Electron affinity and ionisation energy of films with (110) faces, computed values

All electron affinity and ionisation energy values for the 6 films with (110) faces below were calculated in SIESTA at the optB88-vdW level. The crystal structures used here had been relaxed beforehand with r2SCAN.

<table>
<tr><th>crystal</th><th>crystal structure</th><th>film</th><th>electron affinity (eV)</th><th>ionisation energy (eV)</th></tr>
<tr><td>InSb(110)</td><td>zinc blende</td><td>11.5 Å</td><td>3.980</td><td>4.53</td></tr>
<tr><td>Rb2SiF6(110)</td><td>Fm-3m</td><td>9.1 Å</td><td>1.258</td><td>8.13</td></tr>
<tr><td>SiGe(110)</td><td>zinc blende</td><td>3.9 Å, H-capped</td><td>2.794</td><td>5.12</td></tr>
<tr><td>Al4CO4(110)</td><td>Cmc2_1</td><td>9.6 Å</td><td>4.153</td><td>4.32</td></tr>
<tr><td>ZnSnSb2(110)</td><td>I-42d</td><td>8.9 Å</td><td>4.450</td><td>4.59</td></tr>
<tr><td>Ba2MgSO6(110)</td><td>Fm-3m</td><td>8.2 Å</td><td>3.629</td><td>4.77</td></tr>
</table>

In general, a higher ionisation energy goes along with a smaller electron affinity in this set. The tendency does not hold for every pair. ZnSnSb2(110) has the higher ionisation energy (4.59 eV against 4.53 eV for InSb(110)), yet its electron affinity of 4.450 eV is larger than that of InSb(110), at 3.980 eV. At one end of the range stands Rb2SiF6(110), whose ionisation energy of 8.13 eV is the highest in the table, and at the other end Al4CO4(110), with 4.32 eV.